**Films that contain iron: calculated surface energy and mean nearest-neighbour distance**

All entries in the table below, the surface energy and mean nearest-neighbour distance of 11 films that contain iron, are results of calculations with PET-OMat-S performed in UPET 0.3.1.

| crystal | crystal structure | film | surface energy (J/m²) | mean nearest-neighbour distance (Å) |
|---|---|---|---|---|
| FeB(001) | Pnma | 5.9 Å | 2.819 | 1.91 |
| Fe2Co2Ni(001) | C2/m | 16.4 Å | 2.634 | 2.46 |
| FeCo8(100) | I4/mmm | 14.8 Å | 2.550 | 2.43 |
| FeCo2Ni(100) | I-4m2 | 7.0 Å | 2.536 | 2.45 |
| FeNi(11-20) | WC type | 6.2 Å | 2.410 | 2.43 |
| FeRu3(0001) | P6_3/mmc | 4.2 Å | 2.249 | 2.46 |
| Fe3Ni(111) | Cu3Au type | 4.0 Å | 2.198 | 2.45 |
| MnFeNi2(110) | Pmmm | 4.2 Å | 1.836 | 2.39 |
| LaFe2AsN(100) | Cmcm | 7.7 Å | 1.433 | 2.06 |
| Sr2FeO3(010) | Immm | 7.6 Å | 0.904 | 2.16 |
| CrFeTe2(010) | Imm2 | 11.4 Å | 0.668 | 2.65 |

In this set, no crystal exceeds CrFeTe2(010) in mean nearest-neighbour distance (2.65 Å), and none falls below FeB(001) (1.91 Å). No clear connection between the surface energy and the mean nearest-neighbour distance emerges from these data.